The following band gap and maximum zone-centre phonon frequency without LO shift values were obtained from unnamed-code calculations with r2SCAN. The set comprised 9 crystals of space group Pm.

```
crystal     band gap (eV)  max. phonon at Γ, no LO shift (cm⁻¹)
In4SbAsP2             0.0                                 303.3
AlInBiAs              0.0                                 320.8
AlInSbAs              0.5                                 337.4
Ga4SeS3               2.1                                 386.9
Al4SbAsP2             0.9                                 421.4
Al4SeS3               2.0                                 492.1
MgScGaSnN4            1.7                                 691.5
TaNbO5                2.2                                 838.6
HfSi7C8               2.1                                 901.2
```

As a rule, where the band gap was larger, the maximum zone-centre phonon frequency without LO shift was higher too. The trend did not hold for Ga4SeS3 compared with MgScGaSnN4. Although Ga4SeS3 had the larger band gap (2.1 eV versus 1.7 eV), its maximum zone-centre phonon frequency without LO shift (386.9 cm⁻¹) was lower than that of MgScGaSnN4 (691.5 cm⁻¹). Of all entries, HfSi7C8 had the highest maximum zone-centre phonon frequency without LO shift (901.2 cm⁻¹) and In4SbAsP2 the lowest (303.3 cm⁻¹).